Calculations with WC in FLEUR gave minimum direct gap and effective electron mass for 12 crystals of space group P-3m1. The table collects the results. These calculations start from structures relaxed with PBEsol. The mean atomic mass is not a calculated result. It follows from the formula.

| crystal | mean atomic mass (u) | minimum direct gap (eV) | electron mass (mₑ) |
|---|---|---|---|
| Li2GaRhO4 | 31.31 | 0.56 | 0.399 |
| ScIn2Cu3O6 | 46.77 | 0.84 | 0.511 |
| BaPb2S3 | 107.98 | 1.09 | 0.234 |
| Lu2GaInO6 | 63.05 | 1.11 | 0.221 |
| Li2AlRhO4 | 25.97 | 1.27 | 0.887 |
| CaBe2As2 | 41.59 | 1.35 | 0.393 |
| ScGaCu2O4 | 38.22 | 1.53 | 0.471 |
| Ga2InBiO6 | 55.92 | 1.67 | 0.242 |
| Sc2GaN3 | 33.61 | 1.96 | 0.384 |
| AlGaCu2O4 | 35.97 | 2.11 | 0.547 |
| Sc2GaInO6 | 37.04 | 2.12 | 0.286 |
| Li5AgCl6 | 29.61 | 3.39 | 0.723 |

Of the crystals in the table, Li2AlRhO4 has the largest effective electron mass, at 0.887 mₑ. The smallest effective electron mass belongs to Lu2GaInO6, at 0.221 mₑ. The mean atomic mass and the effective electron mass tend to move in opposite directions in this table. The tendency fails for ScIn2Cu3O6 and Sc2GaN3. The mean atomic mass is 46.77 u for ScIn2Cu3O6 and 33.61 u for Sc2GaN3. The effective electron mass is 0.511 mₑ for ScIn2Cu3O6 and 0.384 mₑ for Sc2GaN3, so that of ScIn2Cu3O6 is larger. Averaged over the 3 crystals that contain lithium, the effective electron mass is 0.670 mₑ. Averaged over the others, it is 0.365 mₑ. Whether these crystals can all be made is not shown by such calculations. Some are purely hypothetical.